### Densities of states near the Fermi level computed for crystals of three elements

Calculated densities of states near the Fermi level of 10 crystals of three elements (MS2, GPAW). Geometries come from a prior relaxation with r2SCAN. The mean atomic mass is not calculated but follows from the formula.

| crystal | structure | DOS within 0.2 eV of the Fermi level (states/eV per atom) | mean atomic mass (u) |
|---|---|---|---|
| WMoC2 | Pmm2 | 0.18 | 76 |
| Zr2Si3Ge | C2 | 0.32 | 57 |
| TiTaRu2 | P4/mmm | 0.68 | 108 |
| K2WCl6 | Fm-3m | 1.18 | 53 |
| CsTlCl3 | cubic perovskite | 0.20 | 89 |
| YPt6B2 | P6/mmm | 0.29 | 142 |
| BSbN2 | R3m | 0.22 | 40 |
| BaCuF3 | cubic perovskite | 0.21 | 52 |
| V2Si3Ge | C2 | 0.47 | 43 |
| Ba3Al2Si2 | Immm | 0.42 | 75 |

The density of states near the Fermi level ranges from 0.18 states/eV per atom for WMoC2 to 1.18 states/eV per atom for K2WCl6. Density of states near the Fermi level and mean atomic mass show no clear relation in this table.